The workflow computed mean nearest-neighbour distance, density and density of states near the Fermi level for 10 crystals of space group P3m1 that contain arsenic. It used LDA as the method and CP2K as the program. The results are collected in the following table. The chemical formula alone gives the mean atomic mass. It is listed for reference, not as a calculated result.

| crystal | mean nearest-neighbour distance (Å) | mean atomic mass (u) | density (g/cm³) | DOS within 0.2 eV of the Fermi level (states/eV per atom) |
|---|---|---|---|---|
| MgSnAs2 | 2.5560 | 73 | 4.521 | 0.1 |
| GaBAsN | 2.0677 | 42 | 5.128 | 0.2 |
| GaSb2As3 | 2.5653 | 90 | 5.289 | 0.2 |
| B3SbAs2N2 | 1.7577 | 42 | 5.535 | 0.2 |
| Ga3Sb2As | 2.5272 | 88 | 5.627 | 0.0 |
| Ga4Sb3As | 2.5497 | 90 | 5.657 | 0.0 |
| MgPbAs2 | 2.5928 | 95 | 5.687 | 0.1 |
| Ga3InSb3As | 2.5852 | 96 | 5.702 | 0.1 |
| In3As2N | 2.3834 | 85 | 6.076 | 0.1 |
| CaCd2BiAs | 2.8328 | 110 | 7.088 | 0.0 |

Of all crystals in the table, CaCd2BiAs has the largest mean nearest-neighbour distance, with 2.8328 Å. B3SbAs2N2 has the smallest, with 1.7577 Å. The mean nearest-neighbour distance and the mean atomic mass mostly rise together. Where the mean nearest-neighbour distance is larger, the mean atomic mass is usually higher too. MgSnAs2 and Ga3Sb2As are an example of an exception. Although the mean nearest-neighbour distance of MgSnAs2 is larger, at 2.5560 Å against 2.5272 Å, its mean atomic mass is lower, at 73 u against 88 u.